For 12 sheets that contain sulfur, the layer spacing and mean nearest-neighbour distance were calculated with LDA in GPAW and are given below.

| crystal | form | layer spacing (Å) | mean nearest-neighbour distance (Å) |
|---|---|---|---|
| Nb2CS2 | 2 layers | 8.4246 | 2.31 |
| VS2 | 4 layers | 5.5445 | 2.31 |
| MoS2 | 3 layers | 5.9902 | 2.38 |
| WS2 | 5 layers | 6.0720 | 2.38 |
| MoSeS | 4 layers | 6.2016 | 2.42 |
| WSeS | turned 180°, S over W | 6.2321 | 2.43 |
| TaS2 | parallel, S over S | 6.4545 | 2.44 |
| NbS2 | parallel, S over Nb | 5.8683 | 2.44 |
| GeSeS | turned 180°, S over Ge | 5.6890 | 2.45 |
| WTeS | 2 layers | 6.5683 | 2.50 |
| TaTeS | 3 layers | 6.3913 | 2.55 |
| SnSeS | 3 layers | 5.8064 | 2.61 |

Mean nearest-neighbour distance and layer spacing show no consistent trend with respect to each other here.